## Films with (100) faces and their calculated surface energy, mean nearest-neighbour distance and work function

The table below lists the surface energy, mean nearest-neighbour distance and work function of 18 films with (100) faces, calculated at the PBE level with GPAW 26.7.0.

| crystal | crystal structure | film | surface energy (J/m²) | mean nearest-neighbour distance (Å) | work function (eV) |
|---|---|---|---|---|---|
| CoNiGe2(100) | Pmn2_1 | 6.8 Å | 1.6 | 2.33 | 4.53 |
| TiNbSi2(100) | Immm | 3.6 Å | 1.9 | 2.54 | 3.61 |
| Cu2Sb(100) | P4/nmm | 8.1 Å | 0.8 | 2.56 | 4.66 |
| TiSi2(100) | Cmcm | 5.3 Å | 2.1 | 2.50 | 4.48 |
| RuTeSe(100) | Pmn2_1 | 5.9 Å | 1.1 | 2.46 | 4.76 |
| CoWP(100) | Pnma | 8.7 Å | 2.8 | 2.27 | 4.93 |
| Ti2AlAs(100) | Imm2 | 3.4 Å | 1.4 | 2.58 | 4.00 |
| IrO2(100) | rutile | 9.1 Å | 2.0 | 1.96 | 6.26 |
| Si2PbC3(100) | Imm2 | 4.9 Å | 1.8 | 1.83 | 4.54 |
| W4BO(100) | I-4m2 | 8.7 Å | 2.0 | 2.12 | 4.52 |
| Zr3Ga2(100) | P4/mbm | 3.7 Å | 2.0 | 2.82 | 3.79 |
| VReSi4(100) | C2/m | 11.6 Å | 2.3 | 2.53 | 4.49 |
| YGa2Pt2(100) | I4/mmm | 4.1 Å | 1.2 | 2.53 | 4.09 |
| CeAl2Ga2(100) | I4/mmm | 4.2 Å | 1.0 | 2.74 | 4.16 |
| ZnAl4Pd(100) | I422 | 9.3 Å | 1.0 | 2.54 | 4.05 |
| Co2Cu4Ag(100) | C2/m | 5.3 Å | 1.7 | 2.48 | 4.65 |
| RuAs2(100) | Pnnm | 11.0 Å | 1.9 | 2.42 | 4.78 |
| Ti3Pt3SiGe2(100) | I-4m2 | 6.3 Å | 1.9 | 2.51 | 4.30 |

The largest mean nearest-neighbour distance in the table is found for Zr3Ga2(100), at 2.82 Å, and the smallest for Si2PbC3(100), at 1.83 Å. The mean nearest-neighbour distance tends to decrease as the work function increases, so that crystals whose work function is larger mostly show a smaller mean nearest-neighbour distance.

Not all pairs follow the trend. For Cu2Sb(100), the work function is larger than for TiSi2(100) (4.66 eV against 4.48 eV), while the mean nearest-neighbour distance of Cu2Sb(100) (2.56 Å) is larger than that of TiSi2(100) (2.50 Å). With work functions of 4.53 eV and 4.54 eV, CoNiGe2(100) and Si2PbC3(100) are nearly alike in this respect, whereas their mean nearest-neighbour distances, 2.33 Å and 1.83 Å, are clearly not.